### Defect formation energy, outward shift of the neighbours and maximum shift of a host atom in point defects in crystals that contain hydrogen, calculated values

The defect formation energy, outward shift of the neighbours and maximum shift of a host atom of 19 point defects in crystals that contain hydrogen are given below. Each value is a calculated result. The calculations used SevenNet-0 in SevenNet.

| crystal | crystal structure | defect | defect formation energy (eV) | mean outward shift of neighbours (Å) | max. shift of a host atom (Å) |
|---|---|---|---|---|---|
| Ba3Na2SrLi2H12 | P-4m2 | Li-on-Na antisite, cell of 40 atoms | −0.90 | −0.117 | 0.1 |
| Ca2AsH | P4/mmm | H vacancy, cell of 31 atoms | 0.80 | 0.150 | 0.2 |
| Li2PdH4 | I4/mmm | Pd-on-Li antisite, cell of 28 atoms | 0.56 | −0.308 | 0.4 |
| BaLiH3 | cubic perovskite | H vacancy, cell of 39 atoms | 0.65 | 0.159 | 0.2 |
| GdH3O3 | P6_3/m | O vacancy, cell of 27 atoms | 4.01 | −1.096 | 1.1 |
| ScHO2 | Pnma | H vacancy, cell of 31 atoms | 2.38 | 0.164 | 0.2 |
| ZrHfH4 | Imma | H vacancy (next to 6 H, 3 Hf and 1 Zr), cell of 23 atoms | 0.76 | 0.011 | 0.0 |
| LiHS | Pmc2_1 | S vacancy (site 1 of 2), cell of 23 atoms | 2.34 | −1.396 | 1.4 |
| NbH2 | fluorite | H vacancy, cell of 47 atoms | −0.34 | −0.112 | 0.1 |
| CsP2H5O8 | P-1 | O vacancy (site 7 of 8), cell of 31 atoms | 3.48 | −1.012 | 1.0 |
| K2PtH6 | Fm-3m | H vacancy, cell of 35 atoms | 0.32 | 0.293 | 0.3 |
| Si3H | – | H vacancy, sheet, cell of 31 atoms | 0.62 | −0.063 | 0.1 |
| H4NF | P6_3mc | F vacancy, cell of 35 atoms | 4.36 | 0.240 | 0.3 |
| InBiH6 | P4/mmm | Bi vacancy, cell of 31 atoms | −0.42 | 0.044 | 0.5 |
| AgHF2 | R-3m | H vacancy, cell of 31 atoms | 1.98 | 0.465 | 0.5 |
| Sr2MgH6 | P-3m1 | Sr vacancy, cell of 26 atoms | 3.07 | 0.189 | 0.4 |
| CaH2 | Pnma | H vacancy (4-fold site), cell of 23 atoms | −0.20 | 0.071 | 0.1 |
| CsNaH2O2 | Pm | Na vacancy, cell of 47 atoms | 2.18 | 1.248 | 2.0 |
| LaH2F | P6/mmm | La vacancy, cell of 31 atoms | 7.83 | 0.359 | 0.4 |

The outward shift of the neighbours does not follow the defect formation energy in any clear way here. The Na vacancy in CsNaH2O2 has the largest outward shift of the neighbours in the table, at 1.248 Å. The S vacancy in LiHS has the smallest, at −1.396 Å.

We treat neutral defects only. Atoms are exchanged with the pure elements in the energies given.